Minimum optical phonon frequency and Poisson's ratio of crystals of space group Cmmm, computed values

For 16 crystals of space group Cmmm, the minimum optical phonon frequency and Poisson's ratio given here were obtained from PET-OMAD-S calculations carried out with UPET 0.3.1.

```json
[
  {"crystal": "TiAl3", "min. optical phonon at Γ (cm⁻¹)": 137.2, "Poisson's ratio": 0.2684},
  {"crystal": "Al6CuRu5", "min. optical phonon at Γ (cm⁻¹)": 122.3, "Poisson's ratio": 0.2700},
  {"crystal": "VMo3", "min. optical phonon at Γ (cm⁻¹)": 115.1, "Poisson's ratio": 0.3443},
  {"crystal": "IrWO4", "min. optical phonon at Γ (cm⁻¹)": 105.7, "Poisson's ratio": 0.3742},
  {"crystal": "Al3PtRh2", "min. optical phonon at Γ (cm⁻¹)": 102.1, "Poisson's ratio": 0.3021},
  {"crystal": "VW3", "min. optical phonon at Γ (cm⁻¹)": 92.0, "Poisson's ratio": 0.3258},
  {"crystal": "AuRh3", "min. optical phonon at Γ (cm⁻¹)": 89.3, "Poisson's ratio": 0.2959},
  {"crystal": "Si2SnPbO8", "min. optical phonon at Γ (cm⁻¹)": 84.8, "Poisson's ratio": 0.2919},
  {"crystal": "Ta5Mo", "min. optical phonon at Γ (cm⁻¹)": 77.5, "Poisson's ratio": 0.3930},
  {"crystal": "Al4RuMo", "min. optical phonon at Γ (cm⁻¹)": 60.2, "Poisson's ratio": 0.3299},
  {"crystal": "Mg2Cd2SeS3", "min. optical phonon at Γ (cm⁻¹)": 56.1, "Poisson's ratio": 0.2691},
  {"crystal": "Li7Pb2", "min. optical phonon at Γ (cm⁻¹)": 37.3, "Poisson's ratio": 0.1981},
  {"crystal": "HfNb2Si3", "min. optical phonon at Γ (cm⁻¹)": -51.6, "Poisson's ratio": 0.3429},
  {"crystal": "NbSi", "min. optical phonon at Γ (cm⁻¹)": -73.6, "Poisson's ratio": 0.3276},
  {"crystal": "TiNb7N8", "min. optical phonon at Γ (cm⁻¹)": -172.3, "Poisson's ratio": 0.3088},
  {"crystal": "HfNb7N8", "min. optical phonon at Γ (cm⁻¹)": -204.3, "Poisson's ratio": 0.3011}
]
```

The Poisson's ratio is highest for Ta5Mo, at 0.3930, and lowest for Li7Pb2, at 0.1981. No evident connection between the minimum optical phonon frequency and the Poisson's ratio emerges from these data. Among the 3 crystals that contain molybdenum, the Poisson's ratio averages 0.3557, whereas the others give a mean of 0.2981. Any phonon frequency below zero in this table is an imaginary one, and it follows that the structure in question is not stable in its present form.